**Calculated densities of states near the Fermi level of crystals that contain nitrogen**

For 11 crystals that contain nitrogen, the densities of states near the Fermi level were calculated with LDA. The calculations were run in CP2K 2026.2, and the results are collected in the table. The crystal structures had been relaxed with r2SCAN before these calculations. The mean atomic mass is derived from the formula of each crystal rather than calculated.

| crystal | DOS within 0.2 eV of the Fermi level (states/eV per atom) | mean atomic mass (u) |
|---|---|---|
| MgSc2N (P6_3/mmc) | 0.966 | 32.06 |
| Zr3N (R-3c) | 0.827 | 71.92 |
| ScCu2IN2 (P-6m2) | 0.782 | 54.49 |
| Ti3Mo2C2N3 (R3m) | 0.443 | 40.15 |
| ZrTi2N3 (Immm) | 0.418 | 38.16 |
| ZrMo3N4 (P-3m1) | 0.389 | 54.39 |
| AlBPN (R3m) | 0.160 | 20.69 |
| AlBSbN (R3m) | 0.152 | 43.39 |
| AlBAsN (R3m) | 0.145 | 31.68 |
| B2AsN (C2/m) | 0.136 | 27.64 |
| AlGa4As4N (R3m) | 0.043 | 61.96 |

In this table, mean atomic mass and density of states near the Fermi level do not appear to be related in any clear way. For ScCu2IN2 and ZrMo3N4, almost equal values of mean atomic mass are found, 54.49 u and 54.39 u, while the density of states near the Fermi level differs clearly: 0.782 states/eV per atom against 0.389 states/eV per atom. The mean density of states near the Fermi level is 0.125 states/eV per atom for the 4 crystals that contain aluminium and 0.566 states/eV per atom for all others. The density of states near the Fermi level of MgSc2N, 0.966 states/eV per atom, is the highest value in the table. At the other end, 0.043 states/eV per atom is obtained for AlGa4As4N.